# Bismuth-doped crystals compared by distance to the site's neighbours and change in volume per atom

The distance to the site's neighbours and change in volume per atom listed here for 12 bismuth-doped crystals are calculated values (PBE, VASP 6.6.1).

```
crystal  crystal structure                                                             defect  mean distance to neighbours (Å)  change in volume (%)
ZnHgTeS                R3m                                         Bi-doped, cell of 28 atoms                            2.733                  0.77
Sn2TeSe               R-3m                                         Bi-doped, cell of 28 atoms                            3.120                  1.66
FeS2                  Pnnm  Bi-doped, +2% biaxial strain in the (001) plane, cell of 24 atoms                            2.491                  1.73
MgTe              wurtzite                                         Bi-doped, cell of 36 atoms                            3.162                  1.99
SiGeSn                P3m1                                         Bi-doped, cell of 36 atoms                            2.788                  2.09
HgCdTe2              P-4m2                                         Bi-doped, cell of 32 atoms                            3.067                  2.20
BaCrO2              P4/mmm                                         Bi-doped, cell of 32 atoms                            2.264                  4.10
Ge2SiN4              I-42d                                         Bi-doped, cell of 28 atoms                            2.197                  4.93
NbO2                I4_1/a                                         Bi-doped, cell of 24 atoms                            2.304                  5.42
SiO2                  C2/c                                         Bi-doped, cell of 36 atoms                            2.116                  6.96
SiGe3O8               Cmmm                                         Bi-doped, cell of 24 atoms                            2.148                  8.12
TiH2              fluorite                                         Bi-doped, cell of 24 atoms                            2.473                  9.43
```

The largest distance to the site's neighbours belongs to Bi-doped MgTe, at 3.162 Å, and the smallest distance to the site's neighbours to Bi-doped SiO2, at 2.116 Å. Sorting by change in volume per atom roughly reverses the order by distance to the site's neighbours, with smaller distances to the site's neighbours mostly among crystals of larger change in volume per atom. An exception: Bi-doped MgTe has a larger change in volume per atom than Bi-doped ZnHgTeS (1.99 % against 0.77 %), yet its distance to the site's neighbours is larger (3.162 Å against 2.733 Å). The same deviation occurs for Bi-doped HgCdTe2 and Bi-doped FeS2. With 2.20 % against 1.73 %, Bi-doped HgCdTe2 has the larger change in volume per atom, yet its distance to the site's neighbours of 3.067 Å is larger than the 2.491 Å of Bi-doped FeS2. Crystals that contain tellurium (4 in the table) average 3.021 Å in distance to the site's neighbours, while the others average 2.348 Å.